# Calculated density of states near the Fermi level, maximum shift of a host atom and defect formation energy for oxygen interstitials

For 8 oxygen interstitials, density of states near the Fermi level, maximum shift of a host atom and defect formation energy were calculated with PBEsol in the unnamed code. The table sums up what came out.

```
crystal	crystal structure	defect	DOS within 0.4 eV of the Fermi level (states/eV per atom)	max. shift of a host atom (Å)	defect formation energy (eV)
Hf4TiN5	I4/mmm	O interstitial, cell of 51 atoms	0.303	0.5	-0.253
SrW4O12	Im-3m	O interstitial, cell of 35 atoms	0.368	0.0	4.330
Ta2NbN3	P-62c	O interstitial, cell of 37 atoms	0.108	0.1	-2.087
TaB	rock salt	O interstitial, cell of 33 atoms	0.207	0.2	1.304
TaNbCo6	P-6m2	O interstitial, cell of 25 atoms	1.024	0.3	-1.020
Ta4Nb4CN3	P3m1	O interstitial, cell of 49 atoms	0.404	0.1	-2.630
Rb2SbCl6	Fm-3m	O interstitial, cell of 37 atoms	0.185	0.9	0.204
Zr3TiNb2N6	Cm	O interstitial, cell of 25 atoms	0.333	0.3	0.368
```

For maximum shift of a host atom, the range runs from 0.0 Å for the O interstitial in SrW4O12 up to 0.9 Å for the O interstitial in Rb2SbCl6. We could not find any clear link between maximum shift of a host atom and density of states near the Fermi level in these results. Averaged over the 4 crystals that contain tantalum, the maximum shift of a host atom is 0.2 Å. The others average 0.4 Å. Defect energies are for neutral defects, with atoms exchanged with the pure elements.